**Point defects in crystals that contain cadmium: distance to the site's neighbours and change in volume per atom**

The table lists distance to the site's neighbours and change in volume per atom for 12 point defects in crystals that contain cadmium, calculated with PET-MAD-S 1.6+D3(BJ) in UPET 0.3.1.

```
crystal     crystal structure                                                                defect  mean distance to neighbours (Å)  change in volume (%)
CdHg3Te4                 Pmm2                                            Al-doped, cell of 32 atoms                            2.654                −0.727
CdGeAs2                 I-42d                                                              12.5% Ga                            2.521                −0.569
Cd2SeS                   P3m1                                            Ga-doped, cell of 32 atoms                            2.420                −1.188
CsCdF3       cubic perovskite                                            Cu-doped, cell of 40 atoms                            2.107                −2.136
CdSe              zinc blende                                             P-doped, cell of 32 atoms                            2.475                −0.566
Cd4Se3S                 P-43m                                             P-doped, cell of 32 atoms                            2.477                 0.207
AlInCdO4                  R3m                                            Ga-doped, cell of 28 atoms                            1.949                 1.029
CdHgSeS                   R3m    Al-doped, −3% biaxial strain in the (0001) plane, cell of 28 atoms                            2.314                −1.106
CdCu2SnSe4              I-42m                                            As-doped, cell of 32 atoms                            2.450                −0.261
CsCd4As3               P4/mmm                                            Rb-doped, cell of 32 atoms                            4.112                −0.899
Al2CdSe4                  I-4                                            Ga-doped, cell of 35 atoms                            2.413                 0.082
CdSnSb2                 I-42d  Al-doped, +0.75% biaxial strain in the (001) plane, cell of 32 atoms                            2.713                −0.305
```

Ga-doped AlInCdO4 has the largest change in volume per atom in the table (1.029 %), Cu-doped CsCdF3 the smallest (−2.136 %). Sorting by distance to the site's neighbours gives no clear pattern in change in volume per atom. Although Ga-doped Cd2SeS and Ga-doped Al2CdSe4 are nearly equal in distance to the site's neighbours, at 2.420 Å and 2.413 Å, their change in volume per atom differs clearly, at −1.188 % and 0.082 %.